Here you find 9 films that contain hydrogen with their surface energy, ionisation energy and band gap, each calculated with PBEsol in Quantum ESPRESSO 7.5.

| crystal | crystal structure | film | surface energy (J/m²) | ionisation energy (eV) | band gap (eV) |
|---|---|---|---|---|---|
| NaHO(110) | P2_1/m | 9.4 Å | 0.17 | 4.3 | 2.88 |
| NaBH4(001) | P4_2/nmc | 5.8 Å | 0.16 | 6.8 | 5.81 |
| RbH(110) | rock salt | 12.6 Å | 0.27 | 3.2 | 2.32 |
| AgHF2(11-20) | R-3m | 9.3 Å | 0.20 | 5.8 | 1.73 |
| BaAlSiH(11-20) | P3m1 | 8.6 Å | 0.93 | 3.7 | 0.50 |
| Li4HN(001) | I4_1/a | 7.4 Å | 0.87 | 2.5 | 1.00 |
| SrAlGeH(11-20) | P3m1 | 4.2 Å | 0.97 | 3.7 | 0.46 |
| NaLiH4N2(010) | Fdd2 | 8.4 Å | 0.21 | 4.0 | 2.34 |
| AlH3(11-20) | R-3c | 8.8 Å | 0.72 | 6.4 | 2.08 |

In general, a higher surface energy goes with a smaller band gap in this table. Compare RbH(110) and AgHF2(11-20): the surface energy is 0.27 J/m² for RbH(110) and 0.20 J/m² for AgHF2(11-20), while the band gap is 2.32 eV and 1.73 eV. So RbH(110) has the higher surface energy but a larger band gap. The 3 crystals that contain aluminium have a mean surface energy of 0.87 J/m². The others average 0.31 J/m².